Here are 8 point defects in crystals that contain aluminium with their outward shift of the neighbours and maximum shift of a host atom. The values come from r2SCAN calculations run in VASP.

```
crystal      crystal structure                                                defect  mean outward shift of neighbours (Å)  max. shift of a host atom (Å)
TiNbAl2Ru4              P4/mmm     Ti-on-Al antisite (site 2 of 2), cell of 32 atoms                                   0.0                           0.04
Al7GaSb4As4                 Cm     As-on-Sb antisite (site 2 of 4), cell of 32 atoms                                  −0.1                           0.13
Y6AlGaC2                 Fm-3m                           Y vacancy, cell of 29 atoms                                   0.1                           0.14
Al7As6P                    R3m     Al-on-As antisite (site 5 of 6), cell of 42 atoms                                   0.1                           0.20
AlIn5N6                   P3m1     Al-on-In antisite (site 2 of 5), cell of 36 atoms                                  −0.2                           0.24
Al2InBP4                  P3m1            Al vacancy (site 1 of 2), cell of 31 atoms                                  −0.1                           0.28
AlGaIn2As4                 R3m            In vacancy (site 1 of 2), cell of 31 atoms                                  −0.2                           0.30
AlGa2Sb3                  Imm2  Sb vacancy (next to 1 Al and 3 Ga), cell of 29 atoms                                  −0.3                           0.79
```

Outward shift of the neighbours and maximum shift of a host atom tend to move in opposite directions here. The crystals with a larger outward shift of the neighbours mostly show a smaller maximum shift of a host atom. The Al-on-As antisite in Al7As6P and the As-on-Sb antisite in Al7GaSb4As4 go against this. The Al-on-As antisite in Al7As6P has the larger outward shift of the neighbours of the two (0.1 Å against −0.1 Å), yet its maximum shift of a host atom is larger: 0.20 Å against 0.13 Å. The 3 crystals that contain indium have a mean outward shift of the neighbours of −0.2 Å, the others one of 0.0 Å.